Here is what I got for 8 films with (001) faces. The table lists their ionisation energy, electron affinity and minimum direct gap, all calculated with PBE in VASP. Before these calculations, the geometries had already been relaxed with PBEsol.

| crystal | crystal structure | film | ionisation energy (eV) | electron affinity (eV) | minimum direct gap (eV) |
|---|---|---|---|---|---|
| Cd2P3I(001) | C2/c | 3.7 Å | 4.85 | 3.56 | 1.45 |
| TiO2(001) | C2/m | 12.5 Å | 6.92 | 4.37 | 2.84 |
| LuVO4(001) | I4_1/a | 5.5 Å | 7.38 | 4.42 | 2.96 |
| SiGeN2O(001) | P2_1 | 19.2 Å | 6.48 | 3.66 | 3.05 |
| Al2Ge2O7(001) | C2/c | 4.6 Å | 6.60 | 3.29 | 3.32 |
| CsI(001) | rock salt | 3.8 Å | 5.31 | 1.47 | 3.85 |
| HfO2(001) | I4_1/amd | 7.8 Å | 5.91 | 2.15 | 3.88 |
| La2O3(001) | P-3m1 | 18.1 Å | 5.46 | 1.47 | 4.04 |

La2O3(001) has the largest minimum direct gap in the table at 4.04 eV, and Cd2P3I(001) has the smallest minimum direct gap at 1.45 eV. I see a tendency for a larger electron affinity to come with a smaller minimum direct gap, with a few entries that don't follow it. I'd point to LuVO4(001) and Cd2P3I(001) as one exception. The electron affinity is 4.42 eV for LuVO4(001) and 3.56 eV for Cd2P3I(001), while the minimum direct gap is 2.96 eV for LuVO4(001) and 1.45 eV for Cd2P3I(001), so the minimum direct gap of LuVO4(001) is larger despite its larger electron affinity.